We calculated the entropy at 298 K and band gap for 12 crystals that contain arsenic and collected the results in the table below. The method was PBEsol, and the program was VASP 6.6.1.

```
crystal      structure  entropy at 298 K (J/(K·mol of atoms))  band gap (eV)
In2AsP            P3m1                                     36           0.00
MgSiAsP     I2_12_12_1                                     26           1.08
NiAsSe           P2_13                                     31           0.00
La4AsP3          Pm-3m                                     35           0.00
Li2MgZnAs2       P-4m2                                     28           1.01
BaZnAsF         P4/nmm                                     36           0.21
Al2GaSbAs2       I-4m2                                     32           0.88
Pd3PtAs8           R-3                                     30           0.00
BaAgAs        P6_3/mmc                                     45           0.00
BeSnAs2          I-42d                                     30           0.59
IrAsSe           P2_13                                     28           1.22
SrPd2As2          Fmmm                                     41           0.00
```

Next we compared the band gap with the entropy at 298 K. Crystals with a larger band gap mostly had a lower entropy at 298 K, though not in every case. The trend breaks for BaZnAsF and NiAsSe. Although the band gap of BaZnAsF is larger (0.21 eV, compared with 0.00 eV for NiAsSe), the entropy at 298 K of BaZnAsF is higher (36 J/(K·mol of atoms), compared with 31 J/(K·mol of atoms)). The highest entropy at 298 K in the table belonged to BaAgAs, with 45 J/(K·mol of atoms), and the lowest to MgSiAsP, with 26 J/(K·mol of atoms).